### Calculated volume per atom and density for crystals that contain tellurium

I ran BEEF-vdW calculations in VASP 6.6.1 for 10 crystals that contain tellurium and collected their volume per atom and density in the table below. The mean atomic mass in the table is not a calculated result. It follows directly from the chemical formula.

```
crystal,structure,volume per atom (Å³),density (g/cm³),mean atomic mass (u)
Sc2AsTe,R-3m,23.313,5.21,73.1
Ga2CuAgTe2SeS,P1,26.651,5.27,84.6
SiTe2,CdI2 type,29.376,5.34,94.4
CdCu2SiTe4,Aem2,29.942,5.39,97.2
Cu2SiTe3,Imm2,27.427,5.43,89.7
InTe,I4/mcm,35.284,5.70,121.2
VTe2,P6_3/mmc,27.370,6.19,102.0
Zr6TeSe5,P-62m,20.925,7.07,89.1
MoTe2,P6_3/mmc,26.890,7.23,117.0
PbTe,CsCl type,33.047,8.41,167.4
```

Of all entries, InTe shows the largest volume per atom (35.284 Å³), while Zr6TeSe5 shows the smallest volume per atom (20.925 Å³). I see a tendency for the volume per atom to follow the mean atomic mass: where the mean atomic mass is higher, the volume per atom is mostly larger too. Not every crystal fits. Compared with SiTe2, MoTe2 has a higher mean atomic mass (117.0 u versus 94.4 u) but a smaller volume per atom (26.890 Å³ versus 29.376 Å³). I compared Cu2SiTe3 and Zr6TeSe5: the mean atomic mass is 89.7 u for Cu2SiTe3 and 89.1 u for Zr6TeSe5, nearly equal, while the volume per atom is 27.427 Å³ for Cu2SiTe3 and 20.925 Å³ for Zr6TeSe5.